# Crystals of space group P4/mmm and their calculated longitudinal speed of sound and density

Calculations with EAM in LAMMPS have given us the longitudinal speed of sound and density of 10 crystals of space group P4/mmm, which are set out in the table below.

| crystal | longitudinal speed of sound (km/s) | density (g/cm³) |
|---|---|---|
| MgZr2Ti | 5.40 | 5.0 |
| Co7Cu | 5.31 | 8.8 |
| Fe4CoNi5 | 5.14 | 8.5 |
| FeNi6Pt | 5.01 | 11.2 |
| Co7Pd6Pt | 5.00 | 11.3 |
| Al5Ag3 | 4.95 | 5.7 |
| Ta3W | 4.34 | 17.4 |
| Fe5Ni2Pt3 | 4.25 | 13.4 |
| CoAu | 4.00 | 15.1 |
| FeNiAu2 | 3.67 | 14.9 |

The highest density in the table belongs to Ta3W (17.4 g/cm³), and the lowest to MgZr2Ti (5.0 g/cm³). The table suggests that a higher longitudinal speed of sound goes, more often than not, with a lower density. The comparison between Co7Cu and Al5Ag3 runs the other way. Although the longitudinal speed of sound of Co7Cu is higher, at 5.31 km/s against 4.95 km/s, its density is higher, at 8.8 g/cm³ against 5.7 g/cm³. Although the longitudinal speed of sound of FeNi6Pt (5.01 km/s) is very close to that of Al5Ag3 (4.95 km/s), the two differ clearly in density, with 11.2 g/cm³ against 5.7 g/cm³.